Using VASP 6.6.1 with MS2, we computed the gap between filled and empty levels and maximum atomic spin moment of 9 point defects in crystals that contain germanium. The table gives the values. We did not relax the structures again. They had been relaxed earlier with PBE.

```
crystal  crystal structure                                      defect  gap between filled and empty levels (eV)  max. spin moment of an atom (μB)
SiGe2                   Pm  Si vacancy (site 4 of 4), cell of 23 atoms                                      0.00                             0.000
Ge2SiN4              I-42d                  Sb-doped, cell of 28 atoms                                      0.00                             0.163
KAgGeF6              F-43m                 K vacancy, cell of 35 atoms                                      0.00                             0.199
Si5GeN8                I-4  Si vacancy (site 2 of 2), cell of 27 atoms                                      0.49                             0.488
Ge2SnN4                 Pm  Ge vacancy (site 4 of 4), cell of 27 atoms                                      0.00                             0.617
Ge3N4               P6_3/m                Ge vacancy, cell of 27 atoms                                      0.56                             0.620
Si2GeN4                 Pm  Si vacancy (site 2 of 4), cell of 27 atoms                                      0.10                             0.722
HfGeO4                Cmmm                Ge vacancy, cell of 23 atoms                                      0.42                             0.875
GeSnSe4                I-4                  Fe-doped, cell of 30 atoms                                      0.63                             3.040
```

There was a general trend in the table for the maximum atomic spin moment to be larger when the gap between filled and empty levels was larger. The Si vacancy in Si5GeN8 and the Si vacancy in Si2GeN4 went against the tendency. The gap between filled and empty levels was larger for the Si vacancy in Si5GeN8 (0.49 eV) than for the Si vacancy in Si2GeN4 (0.10 eV), while the maximum atomic spin moment of the Si vacancy in Si5GeN8 (0.488 μB) was smaller than that of the Si vacancy in Si2GeN4 (0.722 μB).